Table: band gap and effective electron mass of crystals of space group P6_3mc that contain phosphorus

Calculated values of band gap and effective electron mass for 8 crystals of space group P6_3mc that contain phosphorus are given below. All runs used PBEsol in VASP 6.6.1.

| crystal | band gap (eV) | electron mass (mₑ) |
|---|---|---|
| LiAlPF | 1.660 | 0.14 |
| Ga3As2P | 0.729 | 0.15 |
| K5AuAsP | 0.453 | 0.26 |
| Al4AsP3 | 1.621 | 0.31 |
| AlGa2P3 | 1.316 | 0.33 |
| CaAlPO | 2.242 | 0.34 |
| Al3As2P | 1.534 | 0.38 |
| B4P3N | 0.642 | 0.39 |

No clear tendency linked the band gap to the effective electron mass among these crystals. At the top of the range for effective electron mass stood B4P3N with 0.39 mₑ, and at the bottom stood LiAlPF with 0.14 mₑ.

The calculations left open whether each of these crystals can be made. Some were only ever described on paper.